**Change in volume per atom and distance to the site's neighbours across vanadium-doped crystals**

Calculated change in volume per atom and distance to the site's neighbours for 18 vanadium-doped crystals. Method: PET-OMat-S+D3(BJ). Code: UPET.

| crystal | crystal structure | defect | change in volume (%) | mean distance to neighbours (Å) |
|---|---|---|---|---|
| AsPO4 | Pnma | V-doped, cell of 48 atoms | 1.32 | 1.741 |
| SiS2 | CdI2 type | V-doped, cell of 27 atoms | 0.51 | 2.356 |
| Ge | diamond | V-doped, cell of 54 atoms | 0.11 | 2.454 |
| Ba2HfTiO6 | P4/mmm | V-doped, cell of 40 atoms | −0.26 | 2.003 |
| SrTiO3 | cubic perovskite | V-doped, cell of 40 atoms | −0.35 | 1.945 |
| SiSe2 | Ibam | V-doped, cell of 36 atoms | −0.38 | 2.349 |
| WMoS4 | P-3m1 | V-doped, cell of 48 atoms | −0.42 | 2.349 |
| BaTiO3 | R3m | V-doped, cell of 35 atoms | −0.58 | 1.898 |
| WMoTe2Se2 | P3m1 | V-doped, cell of 24 atoms | −0.61 | 2.589 |
| WTeSe | P3m1 | V-doped, cell of 36 atoms | −0.70 | 2.508 |
| MoS2 | R3m | V-doped, cell of 36 atoms | −0.72 | 2.345 |
| HfS3 | P2_1/m | V-doped, +1.5% biaxial strain in the (001) plane, cell of 32 atoms | −0.80 | 2.505 |
| ZrO2 | P2_1/c | V-doped, cell of 24 atoms | −0.83 | 2.125 |
| ScNbO4 | P2/c | V-doped, cell of 48 atoms | −1.08 | 1.938 |
| Ba2ZrTiO6 | Fm-3m | V-doped, cell of 40 atoms | −1.10 | 2.020 |
| TaNbO5 | P1 | V-doped, cell of 42 atoms | −2.00 | 1.845 |
| HfSnSe2S2 | P3m1 | V-doped, cell of 24 atoms | −2.63 | 2.466 |
| HfSnS4 | P-3m1 | V-doped, cell of 24 atoms | −2.90 | 2.403 |

Change in volume per atom shows no clear dependence on distance to the site's neighbours in these rows. Split the table. The 8 crystals that contain oxygen have a mean distance to the site's neighbours of 1.939 Å. The remaining ones have 2.432 Å. Largest value of distance to the site's neighbours is for V-doped WMoTe2Se2 (2.589 Å). Smallest is for V-doped AsPO4 (1.741 Å).